The formation energy, density and mean nearest-neighbour distance of crystals that contain ruthenium

For 11 crystals that contain ruthenium we tabulate the formation energy, density and mean nearest-neighbour distance. These are computed results, obtained with PBEsol using VASP 6.6.1.

```
crystal             formation energy (eV/atom)  density (g/cm³)  mean nearest-neighbour distance (Å)
CoNiRu2Si8 (P2/m)                       -0.432            5.486                               2.3159
KLaTiRuO6 (P4/mmm)                      -2.502            5.921                               2.0940
Al4Ni2IrRu (Pmm2)                       -0.751            8.557                               2.5043
Ni6Ru2Si3Ge (P3m1)                      -0.454            8.605                               2.3763
NiRuGe2 (P2_1)                          -0.332            9.553                               2.4241
TiRu2 (I4/mcm)                           0.123            9.564                               2.5159
ZrPtRuSi2 (I-4m2)                       -0.917            9.584                               2.4710
Al8Pt7Ru (Pm-3m)                        -0.922           12.354                               2.6300
PdRu (C2/m)                              0.220           12.374                               2.6112
Fe3RuW2 (Ama2)                           0.008           14.097                               2.4494
IrRu3 (Pmm2)                            -0.046           15.238                               2.6418
```

The highest density in the table belongs to IrRu3, at 15.238 g/cm³, and the lowest to CoNiRu2Si8, at 5.486 g/cm³. There is a tendency, rather than a strict rule, for a larger mean nearest-neighbour distance to accompany a higher density. Compare TiRu2 with Fe3RuW2. The mean nearest-neighbour distance is 2.5159 Å for TiRu2 and 2.4494 Å for Fe3RuW2, so TiRu2 has the larger mean nearest-neighbour distance, but its density is lower: 9.564 g/cm³ against 14.097 g/cm³. The 4 crystals that contain nickel have a mean density of 8.050 g/cm³, the others a mean of 11.305 g/cm³. With mean nearest-neighbour distances of 2.4710 Å and 2.4494 Å, ZrPtRuSi2 and Fe3RuW2 are close in this respect, yet the density is 9.584 g/cm³ for the one and 14.097 g/cm³ for the other.